Results for crystals that contain silver: densities of states near the Fermi level

The following 14 crystals that contain silver were calculated with r2SCAN in GPAW 26.7.0. The table gives their densities of states near the Fermi level. Unlike the other columns, the mean atomic mass follows from the formula alone.

<table>
<tr><th>crystal</th><th>DOS within 0.2 eV of the Fermi level (states/eV per atom)</th><th>mean atomic mass (u)</th></tr>
<tr><td>NbAg (R-3m)</td><td>0.831</td><td>100.4</td></tr>
<tr><td>In3Ni2Ag (Cmmm)</td><td>0.493</td><td>95.0</td></tr>
<tr><td>Ag3Pd3Sn2 (R3m)</td><td>0.310</td><td>110.0</td></tr>
<tr><td>MgZnAg6 (P4/mmm)</td><td>0.254</td><td>92.1</td></tr>
<tr><td>Mg3InAg4 (R-3m)</td><td>0.240</td><td>77.4</td></tr>
<tr><td>AlAg (WC type)</td><td>0.217</td><td>67.4</td></tr>
<tr><td>InAg (P4/mmm)</td><td>0.319</td><td>111.3</td></tr>
<tr><td>MgAg2Pb (P6_3/mmc)</td><td>0.214</td><td>111.8</td></tr>
<tr><td>LuAgSi (P-62m)</td><td>0.128</td><td>103.6</td></tr>
<tr><td>TlAg2Se2 (I4/mmm)</td><td>0.696</td><td>115.6</td></tr>
<tr><td>ZrAg (CsCl type)</td><td>1.549</td><td>99.5</td></tr>
<tr><td>AlAg3 (Pmmn)</td><td>0.294</td><td>87.6</td></tr>
<tr><td>Ag3Au3Sn2 (R3m)</td><td>0.231</td><td>144.0</td></tr>
<tr><td>Cu3Ag3Sn2 (Pmm2)</td><td>0.261</td><td>94.0</td></tr>
</table>

Across the table, ZrAg is at the top end of the density of states near the Fermi level range with 1.549 states/eV per atom, and LuAgSi is at the bottom end with 0.128 states/eV per atom. In this set, the mean atomic mass does not follow the density of states near the Fermi level in any clear way.